Below, the table shows the distance to the site's neighbours, change in volume per atom and density of states near the Fermi level of 7 point defects in crystals that contain carbon, as we calculate them with PBE in Quantum ESPRESSO 7.5.

```
crystal  crystal structure                      defect  mean distance to neighbours (Å)  change in volume (%)  DOS within 0.4 eV of the Fermi level (states/eV per atom)
VTl2CS               P-6m2                    7.14% Pb                            2.719                   0.4                                                       0.52
NbVCN                 P3m1                    11.1% Pb                            2.395                   2.6                                                       0.48
ZrHfCN                 R3m  Sn-doped, cell of 28 atoms                            2.353                   0.7                                                       0.26
Hf3TiC4               R-3m   N-doped, cell of 32 atoms                            2.274                  −0.4                                                       0.16
Ti3CN2               P-3m1                    8.33% Hf                            2.207                   2.2                                                       0.37
SiC              rock salt                    12.5% Al                            2.083                   1.3                                                       0.20
RbC8                P6/mmm                     12.5% N                            1.428                  −0.9                                                       0.22
```

- As a rule, the table shows a larger distance to the site's neighbours for crystals whose density of states near the Fermi level is higher.
- RbC8 with 12.5% N does not follow this trend. Its density of states near the Fermi level is higher than that of N-doped Hf3TiC4 (0.22 states/eV per atom against 0.16 states/eV per atom), but its distance to the site's neighbours is smaller (1.428 Å against 2.274 Å).
- The largest distance to the site's neighbours we find is that of VTl2CS with 7.14% Pb, 2.719 Å, and the smallest distance to the site's neighbours is that of RbC8 with 12.5% N, 1.428 Å.